Let us work through a set of 11 single layers. Their electron affinity, minimum direct gap and ionisation energy were calculated with the unnamed code at the HSE06+D3(BJ) level and are listed below. Keep in mind that the geometries come from an earlier relaxation with r2SCAN+D3(BJ).

```
crystal       electron affinity (eV)  minimum direct gap (eV)  ionisation energy (eV)
Sn2O3                            3.0                     2.86                   5.880
Pt2Sn3S10                        4.4                     2.59                   7.019
Al2GaTe3                         3.0                     2.41                   5.397
Ge3As2P                          3.6                     2.39                   5.867
ScSiSe3                          4.6                     2.24                   6.783
GeBiTe3                          4.0                     2.03                   5.644
In2Bi2Sb2Te9                     4.6                     1.04                   5.376
HfTi2Se6                         5.1                     0.99                   5.606
TiGeTe6                          4.2                     0.85                   4.998
Nb2Sn3S10                        5.5                     0.63                   5.935
Hf2Te3S                          4.7                     0.30                   4.956
```

In most rows, the minimum direct gap is smaller when the electron affinity is larger. This is a tendency rather than a strict rule. An exception appears with ScSiSe3 and TiGeTe6. Although ScSiSe3 has the larger electron affinity (4.6 eV against 4.2 eV), its minimum direct gap of 2.24 eV is larger than the 0.85 eV of TiGeTe6. Reading down the minimum direct gap column, Sn2O3 has the largest value at 2.86 eV, and Hf2Te3S has the smallest at 0.30 eV.